### Table of heat capacity at 300 K and lattice parameter b, crystals of space group Pnnm

We calculated heat capacity at 300 K and lattice parameter b for 12 crystals of space group Pnnm. The runs used PET-OMAD-S in UPET 0.3.1. Results are in the table.

| crystal | isobaric heat capacity at 300 K (J/(K·mol of atoms)) | b (Å) |
|---|---|---|
| FeSe2 | 23.01 | 5.69 |
| RuSe2 | 23.33 | 5.92 |
| RuP2 | 20.99 | 5.87 |
| FeP2 | 20.43 | 5.58 |
| FeAs2 | 22.86 | 5.92 |
| CaI2 | 24.91 | 7.47 |
| FeS2 | 20.61 | 5.34 |
| CdCl2 | 24.68 | 6.33 |
| OsAs2 | 23.36 | 6.20 |
| FeTe2 | 23.75 | 6.19 |
| OsS2 | 21.21 | 5.61 |
| RuAs2 | 23.24 | 6.18 |

In most cases, a larger lattice parameter b goes with a higher heat capacity at 300 K. The trend fails for RuP2 and FeSe2. Of the two, RuP2 has the larger lattice parameter b, at 5.87 Å against 5.69 Å. Yet its heat capacity at 300 K of 20.99 J/(K·mol of atoms) is lower than the 23.01 J/(K·mol of atoms) of FeSe2. The heat capacity at 300 K of CaI2 is the highest in the set (24.91 J/(K·mol of atoms)). The heat capacity at 300 K of FeP2 is the lowest (20.43 J/(K·mol of atoms)).